## Calculated density of states near the Fermi level, change in volume per atom, distance to the site's neighbours and substitution energy of point defects in crystals that contain tantalum

In the table I have put together the density of states near the Fermi level, change in volume per atom, distance to the site's neighbours and substitution energy of 6 point defects in crystals that contain tantalum. I calculated every value myself in the unnamed code at the PBEsol level.

| crystal | crystal structure | defect | DOS within 0.4 eV of the Fermi level (states/eV per atom) | change in volume (%) | mean distance to neighbours (Å) | substitution energy (eV) |
|---|---|---|---|---|---|---|
| TaMoN2 | P-6 | In-doped, cell of 36 atoms | 0.4 | 1.46 | 2.2378 | 2.4 |
| Ta2Nb2C3 | R3m | Hf-doped, cell of 28 atoms | 0.4 | 0.79 | 2.2028 | -0.3 |
| TaW | P2/m | Nb-doped, cell of 32 atoms | 0.7 | -0.02 | 2.7653 | 0.0 |
| TaC | rock salt | Ti-doped, cell of 54 atoms | 0.3 | -0.31 | 2.2035 | -0.9 |
| TaN | WC type | Ti-doped, cell of 36 atoms | 0.2 | -0.53 | 2.2105 | -0.6 |
| HfTa4C5 | R-3m | Ti-doped, cell of 40 atoms | 0.3 | -0.86 | 2.2281 | 0.2 |

I found the highest density of states near the Fermi level for Nb-doped TaW, at 0.7 states/eV per atom, while the lowest belongs to Ti-doped TaN, at 0.2 states/eV per atom. There is a rough trend in the table. The crystals with a higher density of states near the Fermi level usually also have a larger change in volume per atom. For Nb-doped TaW and In-doped TaMoN2, the relation is reversed. The density of states near the Fermi level of Nb-doped TaW is higher (0.7 states/eV per atom against 0.4 states/eV per atom), but its change in volume per atom is smaller (-0.02 % against 1.46 %). Here the defects carry no charge, and their energies assume that atoms are exchanged with the pure elements.